**Crystals that contain sulfur: computed density, volume per atom and formation energy**

For 14 crystals that contain sulfur, the density, volume per atom and formation energy were calculated with PBE+D3(BJ) using VASP. The values are given below.

```
crystal            density (g/cm³)  volume per atom (Å³)  formation energy (eV/atom)
Li2H2SO5 (P2_1)              2.103                10.103                     -1.7253
ZrS2 (P6_3/mmc)              3.980                21.602                     -1.4744
CuS2 (P6_3/mmc)              4.074                17.346                      0.0540
VMoS4 (Pmmn)                 4.550                16.736                     -0.9832
Se5S (C2)                    4.880                24.209                      0.0004
MoS2 (CdI2 type)             5.251                16.872                     -0.7376
Cd3HgS4 (Pm)                 5.448                25.376                     -0.5502
InS (NiAs type)              5.499                22.177                     -0.4786
TiPb2S6 (P-3m1)              5.502                21.954                     -0.4610
ZrSnTe2S2 (P3m1)             5.636                25.987                     -0.7502
Hf4Te3S5 (Pm)                7.061                24.635                     -1.3531
TiPt3Se2S6 (P3m1)            7.357                18.497                     -0.6456
TaS2 (Pa-3)                  7.457                18.190                     -0.7479
NbW3Se3S5 (Pm)               7.766                18.560                     -0.8492
```

When formation energy is compared with volume per atom, no clear pattern is found for these crystals. Although the formation energy is nearly equal for MoS2 (-0.7376 eV/atom) and ZrSnTe2S2 (-0.7502 eV/atom), their volume per atom differs clearly: 16.872 Å³ against 25.987 Å³.